Calculated mean nearest-neighbour distance and surface energy of films that contain oxygen

Here we collect the mean nearest-neighbour distance and surface energy of 17 films that contain oxygen. The values come from calculations with MACE-MPA-0, run in MACE 0.3.16.

| crystal | crystal structure | film | mean nearest-neighbour distance (Å) | surface energy (J/m²) |
|---|---|---|---|---|
| MgTiO3(100) | C2/m | 19.0 Å | 1.875 | 0.23 |
| Ba2ZrO4(001) | I4/mmm | 6.7 Å | 2.340 | 0.59 |
| TiTaO4(010) | Cmmm | 6.8 Å | 1.954 | 0.43 |
| CuO(101) | P4_2/mmc | 10.1 Å | 1.897 | 0.54 |
| TaAlO4(001) | C2/m | 12.4 Å | 1.879 | 0.77 |
| Al2CO(11-20) | P-6m2 | 8.7 Å | 1.945 | 1.28 |
| ZrSO(001) | P2_13 | 11.5 Å | 2.208 | 1.38 |
| ZnO(110) | rock salt | 9.1 Å | 2.080 | 1.37 |
| LiTaO3(0001) | R-3 | 19.3 Å | 1.957 | 0.29 |
| TiSnO4(010) | Cmmm | 10.1 Å | 1.989 | 0.83 |
| CoSbO4(100) | I-4m2 | 3.9 Å | 1.934 | 0.57 |
| KCO2(010) | Pbam | 5.5 Å | 1.616 | 1.25 |
| LiTiO2(100) | I4_1/amd | 10.2 Å | 2.019 | 0.64 |
| Ti2O3(0001) | R-3c | 4.7 Å | 1.880 | 1.24 |
| CoPtO2(11-20) | R-3m | 7.1 Å | 1.945 | 0.97 |
| PbSbAsO6(11-20) | P312 | 7.8 Å | 1.917 | 0.75 |
| SiO2(100) | P4_12_12 | 7.6 Å | 1.630 | 0.52 |

ZrSO(001) has the highest surface energy in the table, 1.38 J/m². MgTiO3(100) has the lowest, 0.23 J/m². We find no clear link between the surface energy and the mean nearest-neighbour distance here. Among these crystals, 3 contain tantalum. Their mean surface energy is 0.50 J/m². For the rest it is 0.87 J/m².